### Band gap and electron affinity for a set of films that contain indium

For this exercise we computed the band gap and electron affinity of 12 films that contain indium with r2SCAN+rVV10, using VASP 6.6.1, and collected the results in the following table. All calculations start from structures that were relaxed with PBE in a previous step.

| crystal | crystal structure | film | band gap (eV) | electron affinity (eV) |
|---|---|---|---|---|
| LiInSe2(010) | Pna2_1 | 4.3 Å | 2.6 | 3.85 |
| In2O3(0001) | R-3c | 9.8 Å | 1.8 | 4.89 |
| ZnAlInS4(11-20) | R3m | 9.9 Å | 1.7 | 4.31 |
| Al5Ga3In2N10(11-20) | – | 8 Å, In at the surface | 1.6 | 3.80 |
| In3SbP2(100) | Imm2 | 8.7 Å | 1.3 | 3.90 |
| In2S3(0001) | R-3c | 11.9 Å | 1.2 | 5.88 |
| GaInSb2(11-20) | P3m1 | 9.1 Å | 1.1 | 3.88 |
| AlIn3P4(010) | Cm | 6.2 Å | 0.9 | 4.66 |
| InSb(11-20) | wurtzite | 11.7 Å | 0.9 | 3.99 |
| InAlSb2(11-20) | R3m | 11.4 Å | 0.8 | 4.11 |
| Y2Sc2InN5(110) | I4/mmm | 9.5 Å | 0.7 | 2.91 |
| Al4InAs2P3(11-20) | R3m | 6.0 Å | 0.7 | 4.98 |

A plot of the electron affinity against the band gap would show the points scattered without a clear trend. Of all the crystals here, In2S3(0001) has the largest electron affinity (5.88 eV), while Y2Sc2InN5(110) has the smallest (2.91 eV).